The mean nearest-neighbour distance, Young's modulus and Poisson's ratio below are computed values. We got them with EAM in LAMMPS 22 Jul 2025, for 13 crystals that contain nickel. The mean atomic mass is just the formula, worked out. No calculation needed.

| crystal | structure | mean nearest-neighbour distance (Å) | mean atomic mass (u) | Young's modulus (GPa) | Poisson's ratio |
|---|---|---|---|---|---|
| FeNiPt | P3m1 | 2.514 | 103.21 | 130.6 | 0.3720 |
| CoNi5Pt2 | Immm | 2.531 | 92.82 | 182.2 | 0.3510 |
| Fe3NiPdPt | Amm2 | 2.557 | 87.95 | 132.8 | 0.3599 |
| NiPd | WC type | 2.654 | 82.56 | 124.7 | 0.3634 |
| FeNiCu5Pt | Amm2 | 2.518 | 78.42 | 138.4 | 0.3322 |
| Fe2NiCu4Pt | Amm2 | 2.509 | 77.46 | 130.7 | 0.3431 |
| CoNi5CuPt | I2_12_12_1 | 2.489 | 76.38 | 194.6 | 0.3287 |
| Fe3CoNi4Pd4 | Pmm2 | 2.583 | 73.91 | 135.1 | 0.3559 |
| Co4Ni2Cu5Pt | Pmm2 | 2.499 | 72.16 | 159.8 | 0.3289 |
| Fe2NiPd | P3m1 | 2.549 | 69.20 | 112.0 | 0.3584 |
| Co2NiCu | P4/mmm | 2.513 | 60.03 | 181.6 | 0.3201 |
| Fe2Ni3 | P-3m1 | 2.458 | 57.55 | 95.5 | 0.4050 |
| Fe4Ni | Fmmm | 2.437 | 56.41 | 148.2 | 0.3633 |

The Poisson's ratio runs from 0.3201 for Co2NiCu up to 0.4050 for Fe2Ni3. Put the Poisson's ratio next to the Young's modulus. Mostly, when one goes up, the other goes down. But look at Fe4Ni and Fe2NiCu4Pt. Fe4Ni has the higher Poisson's ratio, 0.3633 against 0.3431. Yet its Young's modulus is higher: 148.2 GPa against 130.7 GPa. Average the Poisson's ratio over the 5 crystals that contain copper. You get 0.3306. Over the rest, 0.3661.

A caveat. Not all of these crystals may be makeable. This kind of calculation does not say. Some are known only on paper.